The table holds calculated density, formation energy and volume per atom. It covers 10 crystals that contain tin. The calculations used PBE in VASP 6.6.1. Measured volumes are usually slightly smaller than those from PBE. Measured densities are correspondingly slightly higher.

| crystal | density (g/cm³) | formation energy (eV/atom) | volume per atom (Å³) |
|---|---|---|---|
| Sn6TeSe3S2 (Cm) | 5.255 | -0.35 | 30.05 |
| Ge3Sn2Pb3 (Pm) | 6.532 | 0.19 | 34.22 |
| Mg2Sn2TeSe2S (Pmmm) | 4.950 | -0.68 | 25.31 |
| Hf6SiSnO16 (C2/m) | 8.435 | -3.12 | 12.09 |
| ZnSnO2 (R-3m) | 6.767 | -0.96 | 13.26 |
| Si2Sn3Pb3 (P3m1) | 6.190 | 0.28 | 34.67 |
| Sn4As (I4/mmm) | 6.945 | 0.09 | 26.29 |
| LiBe2GeSn (P4/nmm) | 4.366 | 0.09 | 16.45 |
| ZnCdSn2O4 (Amm2) | 6.235 | -1.07 | 15.95 |
| Si4Ge3Sn (Fmm2) | 4.006 | 0.06 | 23.26 |

The volume per atom ranges from 12.09 Å³ for Hf6SiSnO16 to 34.67 Å³ for Si2Sn3Pb3. As a rule, the volume per atom is larger where the formation energy is higher. The rule is not strict. Not every pair fits. For LiBe2GeSn the formation energy is 0.09 eV/atom and the volume per atom is 16.45 Å³. For Sn6TeSe3S2 they are -0.35 eV/atom and 30.05 Å³. The volume per atom of LiBe2GeSn is smaller, although its formation energy is higher. Crystals that contain oxygen: 3 entries, mean volume per atom 13.77 Å³. All others: mean volume per atom 27.18 Å³.